# A table of minimum optical phonon frequency, density and maximum zone-centre phonon frequency without LO shift for crystals of space group Pmn2_1

Take 10 crystals of space group Pmn2_1. Their minimum optical phonon frequency, density and maximum zone-centre phonon frequency without LO shift were worked out with SevenNet-0 in SevenNet, and that is what the table shows. The mean atomic mass column is different from the others, since it comes straight from the formula rather than from any calculation.

```
crystal   min. optical phonon at Γ (cm⁻¹)  density (g/cm³)  mean atomic mass (u)  max. phonon at Γ, no LO shift (cm⁻¹)
YTi2AgO6                               62              5.6                  38.9                                738.32
YTi2CuO6                               52              4.9                  34.4                                687.82
YTi2AuO6                             -126              6.4                  47.8                                658.96
Ni2W2CS                               -60             12.4                  88.2                                570.08
Si3Ge                                  98              3.1                  39.2                                387.05
CoIrSi2                                81              9.7                  76.8                                383.01
ZrTiSi2                               120              5.0                  48.8                                370.67
IrRuSiGe                               69             11.1                  98.5                                321.33
Pd4SiGe                                40              9.7                  87.7                                310.49
HfNiGe2                                12              9.7                  95.6                                276.12
```

YTi2AgO6 comes out with the highest maximum zone-centre phonon frequency without LO shift in the table, 738.32 cm⁻¹, while HfNiGe2 has the lowest, 276.12 cm⁻¹. Looking across the table, a higher maximum zone-centre phonon frequency without LO shift tends to come with a lower mean atomic mass. Compare Ni2W2CS with ZrTiSi2. The maximum zone-centre phonon frequency without LO shift is higher for Ni2W2CS (570.08 cm⁻¹ against 370.67 cm⁻¹), but the mean atomic mass of Ni2W2CS is higher (88.2 u against 48.8 u).

One thing to watch in this table is how imaginary frequencies are written. They show up as negative numbers, and any negative entry tells us the structure isn't stable in this form. These calculations don't tell us whether all of these crystals can actually be made, and some of them exist only on paper.